**The elastic constant C33, elastic constant C12 and lattice parameter c of crystals of the CdI2 type, as calculated**

For 7 crystals of the CdI2 type, the elastic constant C33, elastic constant C12 and lattice parameter c were calculated with LDA, using SIESTA 5.4.2, and are collected in the following table.

| crystal | C33 (GPa) | C12 (GPa) | c (Å) |
|---|---|---|---|
| GeSe2 | 30.4 | 42.21 | 5.7349 |
| NaGe2 | 36.5 | 29.71 | 4.8684 |
| MgCl2 | 31.7 | 20.14 | 5.6576 |
| HfTe2 | 63.3 | 18.83 | 6.5103 |
| MgBr2 | 30.8 | 18.13 | 6.0850 |
| WS2 | 58.9 | 16.10 | 5.7564 |
| MgI2 | 25.1 | 15.18 | 6.6983 |

The elastic constant C33 ranges from 25.1 GPa for MgI2 to 63.3 GPa for HfTe2. In this table, the elastic constant C33 does not follow the lattice parameter c in any clear way. Similar values of lattice parameter c, 5.7349 Å for GeSe2 and 5.7564 Å for WS2, go here with clearly different elastic constants C33: 30.4 GPa and 58.9 GPa. Averaged over the 3 crystals that contain magnesium, the elastic constant C33 comes to 29.2 GPa. The other crystals give a mean of 47.3 GPa. When one element is exchanged for heavier members of the same group, as in MgCl2 31.7 GPa, MgBr2 30.8 GPa, MgI2 25.1 GPa, the elastic constant C33 falls at each step.